## A table of density, volume per atom and band gap for crystals of space group Imm2 that contain sulfur

We calculated the density, volume per atom and band gap of 9 crystals of space group Imm2 that contain sulfur with PBEsol, using SIESTA, and collect the results here.

```
crystal     density (g/cm³)  volume per atom (Å³)  band gap (eV)
MoSnTe2S2              5.32                27.767          0.000
MgZn2Hg2S5             5.30                22.466          1.149
AlW2Mo2S8              6.20                17.379          0.000
TaSnTe2S2              6.01                28.491          0.000
Be4CdSe4S              4.55                18.127          2.800
NaLi5S3                1.68                16.941          3.501
Zn4CdTe4S              5.43                28.014          1.042
CdHg4Se4S              7.40                28.337          0.000
Zn2Hg2PbS5             6.20                24.087          1.210
```

On the whole, a larger band gap goes with a lower density, but not in every case. One exception is Zn2Hg2PbS5, with a band gap of 1.210 eV and a density of 6.20 g/cm³, compared with MoSnTe2S2, with a band gap of 0.000 eV and a density of 5.32 g/cm³. Its band gap is larger, but its density is higher.